We ran r2SCAN calculations in VASP for 9 crystals that contain molybdenum. The table shows the resulting minimum direct gaps. All calculations start from structures relaxed with PBE. The mean atomic mass is not a calculated result. It follows from the formula.

| crystal | minimum direct gap (eV) | mean atomic mass (u) |
|---|---|---|
| Ba2CaMoO6 (Fm-3m) | 2.477 | 51 |
| InAgMo2O8 (I-4) | 1.117 | 45 |
| SrCaWMoO8 (I-4) | 4.064 | 45 |
| MoTe2O9 (Cmmm) | 1.713 | 41 |
| MoTeO6 (P4/mmm) | 1.434 | 40 |
| SrMoGeO6 (P312) | 2.318 | 39 |
| AlAgMo2O8 (P2) | 1.212 | 38 |
| CrMoTeO9 (Amm2) | 0.473 | 35 |
| Li2TiMoO6 (R3) | 3.050 | 25 |

We see no clear pattern between mean atomic mass and minimum direct gap in this set. SrCaWMoO8 has the largest minimum direct gap here (4.064 eV). CrMoTeO9 has the smallest (0.473 eV).